Below are 6 crystals of four elements with their densities of states at the Fermi level. The values come from calculations with TPSS, run in VASP 6.6.1. Before these calculations, all crystal structures had been relaxed with PBE. The mean atomic mass is fixed by the formula. It is not an output of the calculations.

| crystal | structure | DOS at the Fermi level (states/eV per atom) | mean atomic mass (u) |
|---|---|---|---|
| Li2In3Sn2Pb | Pmmm | 0.445 | 100.37 |
| AlGaSbN | Pmm2 | 0.325 | 58.12 |
| GaCu2Ag3Pd2 | Pmmm | 0.224 | 91.66 |
| AlGaAsN | Pmm2 | 0.174 | 46.41 |
| AlGaPN | Pmm2 | 0.030 | 35.42 |
| GaNi2Cu2Ag3 | Pmmm | 0.306 | 79.73 |

Li2In3Sn2Pb has the highest density of states at the Fermi level in the table, 0.445 states/eV per atom. AlGaPN has the lowest density of states at the Fermi level, 0.030 states/eV per atom. A higher density of states at the Fermi level goes with a higher mean atomic mass in most cases here. An exception is AlGaSbN. It has a higher density of states at the Fermi level than GaCu2Ag3Pd2 (0.325 states/eV per atom and 0.224 states/eV per atom), yet a lower mean atomic mass (58.12 u and 91.66 u).